Calculated band gaps of crystals that contain oxygen

The table lists the band gaps of 8 crystals that contain oxygen, which we calculate with DD-RSH-CAM in the unnamed plane-wave code. We first relax all structures with r2SCAN and then run the calculations on them. The column for the mean atomic mass follows from each formula and needs no calculation.

```
crystal    structure  mean atomic mass (u)  band gap (eV)
SiO2          P3_221                 20.03          10.93
SrO2            Cmcm                 39.87           7.23
MgGeO3          Cmcm                 28.99           6.48
ScIn3O6           R3                 48.54           4.83
HfTi3O8         Immm                 37.51           4.48
GeSn3O8         Immm                 46.40           4.32
WTeO6            R-3                 50.93           4.27
SrTi2PbO6       Pmm2                 48.65           4.20
```

Sorting by band gap, we find that the mean atomic mass mostly falls as the band gap rises. A comparison of SrO2 and MgGeO3 runs against this tendency. SrO2 has the larger band gap of the two (7.23 eV against 6.48 eV), while its mean atomic mass (39.87 u) is higher than that of MgGeO3 (28.99 u). SiO2 has the largest band gap in the table (10.93 eV), and SrTi2PbO6 has the smallest band gap (4.20 eV).